Using PBEsol as implemented in VASP, the density of states near the Fermi level and Fermi velocity were calculated for 10 crystals of three elements. The results are shown below. The structures were not relaxed with the same method: that step was done earlier with PBE. No calculation is needed for the mean atomic mass, which is determined by the formula alone.

| crystal | mean atomic mass (u) | DOS within 0.2 eV of the Fermi level (states/eV per atom) | mean Fermi velocity (×10⁵ m/s) |
|---|---|---|---|
| TiTaN2 (Imm2) | 64.2 | 0.676 | 2.4 |
| NbMnAs2 (P-3m1) | 74.4 | 0.770 | 3.1 |
| CoPtSi (half-Heusler) | 94.0 | 0.539 | 5.4 |
| Pt2SiGe (Pmm2) | 122.7 | 0.543 | 5.6 |
| TaWN2 (P-3m1) | 98.2 | 0.405 | 6.0 |
| Hg2TeSe (R-3m) | 151.9 | 0.601 | 6.3 |
| AlNiCu (I4mm) | 49.7 | 0.459 | 6.4 |
| MnNiAs (half-Heusler) | 62.9 | 0.277 | 6.4 |
| Pd2SiGe (Pmm2) | 78.4 | 0.422 | 6.8 |
| NiPtGe (I-4m2) | 108.8 | 0.329 | 8.2 |

Here the Fermi velocity and the density of states near the Fermi level tend to move in opposite directions. Not every pair follows this. Although Hg2TeSe has a higher Fermi velocity than CoPtSi (6.3 ×10⁵ m/s against 5.4 ×10⁵ m/s), its density of states near the Fermi level is higher (0.601 states/eV per atom against 0.539 states/eV per atom).